Crystals that contain sodium: volume per atom and density

For 14 crystals that contain sodium, the table gives the volume per atom and density as PBE calculations in VASP yield them. The mean atomic mass does not come from the calculations but follows directly from the formula.

| crystal | structure | volume per atom (Å³) | density (g/cm³) | mean atomic mass (u) |
|---|---|---|---|---|
| NaHf3NbBi3 | P6mm | 29.3 | 9.1 | 159.79 |
| NaInTe | Pmmm | 43.4 | 3.4 | 88.47 |
| NaI | wurtzite | 45.9 | 2.7 | 74.95 |
| NaSe3 | R-3m | 24.6 | 4.4 | 64.98 |
| NaSr | Fd-3m | 48.0 | 1.9 | 55.30 |
| NaTaO3 | P4/mbm | 12.3 | 6.8 | 50.39 |
| NaSnS3 | P6_3/mmc | 25.4 | 3.1 | 47.58 |
| Na4Y3N | Pm-3m | 25.2 | 3.1 | 46.59 |
| Na4IN | C2/m | 29.9 | 2.2 | 38.81 |
| NaCl | P-62m | 23.7 | 2.0 | 29.22 |
| NaCaGaS3O12 | R3c | 14.4 | 2.7 | 23.39 |
| NaAl2O3 | P4mm | 15.6 | 2.2 | 20.83 |
| Na3H | Pmmm | 29.0 | 1.0 | 17.49 |
| NaH4 | Cmmm | 9.3 | 1.0 | 5.40 |

Crystals with a higher density tend to have a higher mean atomic mass as well. Compare NaCaGaS3O12 with NaSr: the density of NaCaGaS3O12, 2.7 g/cm³, exceeds that of NaSr, 1.9 g/cm³, yet the mean atomic mass of NaCaGaS3O12, 23.39 u, is lower than the 55.30 u of NaSr. The lower density of NaSr compared with NaCaGaS3O12 comes from a larger volume per atom: 48.0 Å³, against 14.4 Å³. This outweighs the heavier atoms of NaSr.